## A comparison of minimum direct gaps across crystals that contain oxygen

For 9 crystals that contain oxygen, we collect here the minimum direct gaps as obtained from HSE06 calculations carried out in VASP. The crystal structures entering these calculations had been relaxed with PBE in a prior step. The column for mean atomic mass is derived from the chemical formula rather than from the calculations.

```
crystal     structure  minimum direct gap (eV)  mean atomic mass (u)
Ba2Sn3PbO9     P4/mmm                      2.8                  65.5
SnSiO4           R-3m                      3.4                  35.1
SnO2           P6_222                      3.5                  50.2
Sc2AlBiO6          R3                      3.7                  42.2
BaSrTi2O6        Pmm2                      3.7                  41.7
TiO2         P4_2/nmc                      4.1                  26.6
Y2Zr2O7         Fd-3m                      4.4                  42.9
Mg2SiSnO6          R3                      5.2                  29.1
TiSi3O8            C2                      6.2                  21.7
```

- Crystals with a larger minimum direct gap tend to have a lower mean atomic mass.
- Among the departures from this tendency is Y2Zr2O7. Its minimum direct gap of 4.4 eV exceeds the 3.4 eV of SnSiO4, whereas its mean atomic mass (42.9 u) is higher than the 35.1 u found for SnSiO4.
- The minimum direct gap ranges from 2.8 eV for Ba2Sn3PbO9 to 6.2 eV for TiSi3O8.
- Averaged over the 3 crystals that contain silicon, the minimum direct gap is 4.9 eV, while the remaining crystals average 3.7 eV.

The calculations leave open whether all of these crystals can be made. Several exist, so far, only on paper.